GFN1-xTB calculations in tblite give the lattice parameter c, longitudinal speed of sound, elastic constant C11 and Debye temperature of the 12 crystals of space group P31m listed here.

\begin{tabular}{lrrrr}
\hline
crystal & c (Å) & longitudinal speed of sound (km/s) & C11 (GPa) & elastic Debye temperature (K) \\
\hline
ScIn5N6 & 5.628 & 4.178 & 133.12 & 276.7 \\
Al5GaP6 & 6.458 & 6.822 & 122.51 & 458.4 \\
Si5SnC6 & 5.287 & 9.405 & 366.39 & 797.5 \\
Si2GeSn & 6.757 & 5.377 & 125.66 & 317.5 \\
In6As3P2N & 6.844 & 3.900 & 85.16 & 207.8 \\
ZrSi5C6 & 5.295 & 9.271 & 310.64 & 721.7 \\
In6P5N & 6.812 & 4.580 & 101.90 & 261.5 \\
Al6As3P2N & 6.223 & 5.874 & 117.62 & 382.9 \\
AlGa2In3P6 & 6.733 & 5.295 & 114.23 & 323.7 \\
Si5PbC6 & 5.351 & 8.424 & 358.16 & 709.8 \\
TaSi5C6 & 5.311 & 8.001 & 294.64 & 614.5 \\
B6As5N & 5.286 & 8.434 & 405.29 & 765.7 \\
\hline
\end{tabular}

A larger lattice parameter c tends to go with a lower elastic constant C11. Exceptions exist. For Si2GeSn, the lattice parameter c is 6.757 Å and the elastic constant C11 125.66 GPa, for Al6As3P2N they are 6.223 Å and 117.62 GPa, so the lattice parameter c of Si2GeSn is larger while its elastic constant C11 is higher. Averaged over the 4 crystals that contain carbon, the elastic constant C11 is 332.46 GPa, against 150.69 GPa for the others.